For 13 crystals of space group Cmmm, the mean nearest-neighbour distance, density and maximum zone-centre phonon frequency without LO shift given in the table were obtained from PBE calculations performed with SIESTA.

| crystal | mean nearest-neighbour distance (Å) | density (g/cm³) | max. phonon at Γ, no LO shift (cm⁻¹) |
|---|---|---|---|
| TaMo | 2.76 | 13.59 | 215 |
| AgRu3 | 2.73 | 11.65 | 243 |
| FeIr2Sn3 | 2.73 | 11.01 | 217 |
| HfTiN | 2.14 | 9.48 | 590 |
| NbMo | 2.78 | 9.28 | 241 |
| RhIrO4 | 1.97 | 9.23 | 727 |
| NbWO4 | 2.01 | 8.09 | 671 |
| GePbO4 | 1.99 | 7.62 | 663 |
| Ta2O5 | 1.95 | 7.43 | 841 |
| GeSnO4 | 1.97 | 6.15 | 730 |
| CrW2O9 | 1.86 | 5.34 | 917 |
| SiGeO4 | 1.83 | 5.06 | 840 |
| VSi | 2.49 | 5.01 | 419 |

The highest density in the table is found for TaMo, at 13.59 g/cm³, and the lowest for VSi, at 5.01 g/cm³. Across the table, the maximum zone-centre phonon frequency without LO shift generally runs opposite to the density: where the density is higher, the maximum zone-centre phonon frequency without LO shift is usually lower. This trend does not hold for every pair, however. Of RhIrO4 and VSi, RhIrO4 has the higher density (9.23 g/cm³ against 5.01 g/cm³), yet its maximum zone-centre phonon frequency without LO shift (727 cm⁻¹) is higher than that of VSi (419 cm⁻¹).